Calculated values of elastic constant C12, linear thermal expansion coefficient at 300 K, Debye temperature and volume per atom for crystals of space group R-3c

Calculations with PBEsol in VASP were made for 8 crystals of space group R-3c, and the elastic constant C12, linear thermal expansion coefficient at 300 K, Debye temperature and volume per atom obtained from them are listed below.

| crystal | C12 (GPa) | linear thermal expansion at 300 K (×10⁻⁶/K) | elastic Debye temperature (K) | volume per atom (Å³) |
|---|---|---|---|---|
| In2Se3 | 60.74 | 10.5 | 193 | 25.49 |
| Ga2Se3 | 69.68 | 13.3 | 219 | 21.27 |
| In2S3 | 73.33 | 9.1 | 269 | 21.97 |
| In2O3 | 150.02 | 6.2 | 423 | 12.79 |
| AlCl3 | 9.05 | 18.9 | 426 | 19.95 |
| Ga2O3 | 175.92 | 7.0 | 601 | 9.73 |
| ScBO3 | 136.88 | 4.7 | 746 | 9.98 |
| AlH3 | −8.90 | 8.6 | 898 | 7.98 |

The highest Debye temperature in the table was that of AlH3, 898 K, and the lowest was that of In2Se3, 193 K. As a tendency, the volume per atom decreased across the table as the Debye temperature increased. One exception was In2S3: its Debye temperature was higher than that of Ga2Se3 (269 K against 219 K), yet its volume per atom, 21.97 Å³, was larger than the 21.27 Å³ of Ga2Se3.